The table lists the volume per atom and density of 10 crystals of two elements, calculated with PBE in VASP 6.6.1. The column for mean atomic mass is derived from the formula, not from the calculations.

| crystal | structure | volume per atom (Å³) | density (g/cm³) | mean atomic mass (u) |
|---|---|---|---|---|
| C4N | Cmmm | 9.57 | 2.15 | 12.41 |
| GaB12 | Fm-3m | 8.07 | 3.16 | 15.34 |
| CdH2 | P4/nmm | 12.10 | 5.23 | 38.14 |
| Si3Se2 | P-62m | 29.46 | 2.73 | 48.44 |
| Y4C3 | Pm-3m | 18.57 | 5.00 | 55.95 |
| CdH | rock salt | 14.24 | 6.61 | 56.71 |
| ScAs3 | Cu3Au type | 19.22 | 5.83 | 67.43 |
| CaSn2 | fluorite | 32.43 | 4.74 | 92.50 |
| La3In | Cu3Au type | 32.61 | 6.77 | 132.89 |
| CaHf4 | P6/mmm | 31.30 | 8.00 | 150.81 |

Crystals with a higher mean atomic mass tend to have a higher density as well. A departure from this pattern appears for CaSn2 and CdH2. The mean atomic mass is higher for CaSn2 (92.50 u) than for CdH2 (38.14 u), yet the density is lower for CaSn2 (4.74 g/cm³) than for CdH2 (5.23 g/cm³). The lower density of CaSn2 relative to CdH2 arises despite its heavier atoms. It follows from the larger space each atom occupies. The volume per atom is 32.43 Å³ for CaSn2, compared with 12.10 Å³ for CdH2. As density equals mean atomic mass over volume per atom, this explains the result. Across the table, the density spans from 2.15 g/cm³ for C4N up to 8.00 g/cm³ for CaHf4. PBE tends to give slightly too large volumes. This makes the calculated densities slightly too low.